# Point defects in crystals that contain arsenic: change in volume per atom and distance to the site's neighbours

For 10 point defects in crystals that contain arsenic, the change in volume per atom and distance to the site's neighbours were calculated at the PBEsol level in VASP 6.6.1. The results are tabulated below.

| crystal | crystal structure | defect | change in volume (%) | mean distance to neighbours (Å) |
|---|---|---|---|---|
| Ga3In3As4P2 | Pm | S-doped, cell of 24 atoms | 1.31 | 2.5745 |
| AlGaAsP | Pmm2 | Hg-doped, cell of 32 atoms | 1.07 | 2.5369 |
| Al4Ga2AsP5 | Cm | Sn-doped, cell of 36 atoms | 0.96 | 2.5374 |
| Al6SbAsP4 | Cm | Se-doped, cell of 36 atoms | 0.66 | 2.5391 |
| Al4SbAs3 | Pmm2 | Bi-doped, cell of 32 atoms | 0.49 | 2.6763 |
| AlIn2AsP2 | I-4m2 | Ge-doped, cell of 30 atoms | 0.13 | 2.5762 |
| AlGa3Sb2As2 | Pmm2 | 12.5% Ge | 0.02 | 2.4462 |
| AlGa2In2As5 | R3m | Cd-doped, cell of 30 atoms | -0.67 | 2.5672 |
| In3SbAs2 | P3m1 | S-doped, cell of 24 atoms | -1.49 | 2.6705 |
| ScAl2GaAs4 | I4/mmm | C-doped, cell of 32 atoms | -2.23 | 2.1949 |

The change in volume per atom did not follow the distance to the site's neighbours in any evident way. Bi-doped Al4SbAs3 and S-doped In3SbAs2 had nearly the same distance to the site's neighbours (2.6763 Å and 2.6705 Å) but clearly different change in volume per atom: 0.49 % against -1.49 %.